Maximum atomic spin moment and gap between filled and empty levels of point defects in crystals that contain tungsten: calculated values

The table lists the calculated maximum atomic spin moment and gap between filled and empty levels of 7 point defects in crystals that contain tungsten, obtained at the rVV10 level with VASP.

```json
[
  {"crystal": "WMo3Te8", "crystal structure": "P-6m2", "defect": "Te vacancy (site 2 of 4), cell of 35 atoms", "max. spin moment of an atom (μB)": 0.5, "gap between filled and empty levels (eV)": 0.36},
  {"crystal": "W2Mo2TeSe7", "crystal structure": "Cm", "defect": "Bi-doped, cell of 48 atoms", "max. spin moment of an atom (μB)": 0.2, "gap between filled and empty levels (eV)": 0.03},
  {"crystal": "WMoSe3S", "crystal structure": "Pmn2_1", "defect": "Fe-doped, cell of 24 atoms", "max. spin moment of an atom (μB)": 2.0, "gap between filled and empty levels (eV)": 0.00},
  {"crystal": "WMo3Te6Se2", "crystal structure": "P3m1", "defect": "Sb-doped, cell of 48 atoms", "max. spin moment of an atom (μB)": 0.1, "gap between filled and empty levels (eV)": 0.00},
  {"crystal": "WMoSe4", "crystal structure": "P-6m2", "defect": "Mo-on-Se antisite (next to 3 W), cell of 24 atoms", "max. spin moment of an atom (μB)": 1.5, "gap between filled and empty levels (eV)": 0.00},
  {"crystal": "WMoO6", "crystal structure": "Pm", "defect": "Ta-doped, cell of 32 atoms", "max. spin moment of an atom (μB)": 0.5, "gap between filled and empty levels (eV)": 0.14},
  {"crystal": "WMo3O12", "crystal structure": "Pm", "defect": "4.17% P", "max. spin moment of an atom (μB)": 0.3, "gap between filled and empty levels (eV)": 0.21}
]
```

Averaged over the 4 crystals that contain selenium, the gap between filled and empty levels came to 0.01 eV. For the others it was 0.24 eV. No clear link between the maximum atomic spin moment and the gap between filled and empty levels emerged from these values.